### Calculated values of mean nearest-neighbour distance and elastic constant C12 for crystals that contain gadolinium

Calculations with PBEsol, performed in the unnamed plane-wave code, yield the mean nearest-neighbour distance and elastic constant C12 of the 10 crystals that contain gadolinium listed below.

| crystal | structure | mean nearest-neighbour distance (Å) | C12 (GPa) |
|---|---|---|---|
| GdAg | CsCl type | 3.126 | 58 |
| GdSb | rock salt | 3.086 | 14 |
| GdCu | CsCl type | 2.982 | 55 |
| Gd2BiN | P4/nmm | 2.495 | 91 |
| Gd4BiSbO4 | P4/mmm | 2.490 | 66 |
| Gd2C | R-3m | 2.468 | 37 |
| Ce2GdO3 | P-3m1 | 2.420 | 87 |
| GdYN2 | P-6m2 | 2.317 | 144 |
| Gd2O3 | P-3m1 | 2.297 | 144 |
| Gd2O3 | R-3c | 2.262 | 134 |

- The elastic constant C12 and the mean nearest-neighbour distance tend to move in opposite directions across the table.
- The tendency does not hold for GdAg and Gd2C. With an elastic constant C12 of 58 GPa, GdAg exceeds Gd2C (37 GPa), but the mean nearest-neighbour distance of GdAg, 3.126 Å, is larger than that of Gd2C, 2.468 Å.
- Of the crystals listed, 4 contain oxygen. Their mean elastic constant C12 is 108 GPa, while that of the others is 66 GPa.